## Exercise on point defects in crystals that contain tungsten: defect formation energy and maximum gap near the Fermi level

We start from 10 point defects in crystals that contain tungsten. For each of them the table gives the defect formation energy and maximum gap near the Fermi level, calculated at the rev-vdW-DF2 level with Quantum ESPRESSO 7.5.

| crystal | crystal structure | defect | defect formation energy (eV) | max. gap near the Fermi level (eV) |
|---|---|---|---|---|
| WMoO6 | Pm | Mo-on-W antisite, cell of 32 atoms | 0.59 | 1.38 |
| WTe2 | P6_3/mmc | Li interstitial, cell of 25 atoms | 0.12 | 0.56 |
| W3MoTe8 | Pmm2 | Mo-on-W antisite (site 2 of 3), cell of 24 atoms | −0.61 | 0.73 |
| W2Mo2Te5S3 | Pm | Te-on-S antisite (site 2 of 3), cell of 24 atoms | 1.23 | 0.41 |
| WMoTe4 | P-3m1 | Te interstitial, cell of 37 atoms | 2.07 | 0.43 |
| WMoSe4 | P-6m2 | Se interstitial, cell of 25 atoms | 3.75 | 0.21 |
| WTeSe | P-6m2 | Te vacancy, cell of 23 atoms | 2.09 | 0.33 |
| WMo3Se8 | Pmm2 | Se vacancy (site 1 of 4), cell of 23 atoms | 3.04 | 0.27 |
| W3MoSe8 | P-6m2 | Se vacancy (site 1 of 4), cell of 35 atoms | 3.04 | 0.70 |
| W2TeSe3 | P-3m1 | Te vacancy, cell of 35 atoms | 1.87 | 0.56 |

Of the crystals in the table, the Se interstitial in WMoSe4 has the highest defect formation energy, 3.75 eV, and the Mo-on-W antisite in W3MoTe8 has the lowest, −0.61 eV. Crystals with a larger maximum gap near the Fermi level mostly have a lower defect formation energy, although this is a tendency rather than a strict rule.

The tendency does not hold for the Se vacancy in W3MoSe8 and the Te-on-S antisite in W2Mo2Te5S3. The maximum gap near the Fermi level of the Se vacancy in W3MoSe8 is larger, 0.70 eV against 0.41 eV, but its defect formation energy, 3.04 eV, is higher than that of the Te-on-S antisite in W2Mo2Te5S3, 1.23 eV. If we take only the 5 crystals that contain selenium, we find a mean defect formation energy of 2.76 eV, compared with 0.68 eV for all others. We treat the defects as neutral, and the defect energies are given for exchange of atoms with the pure elements.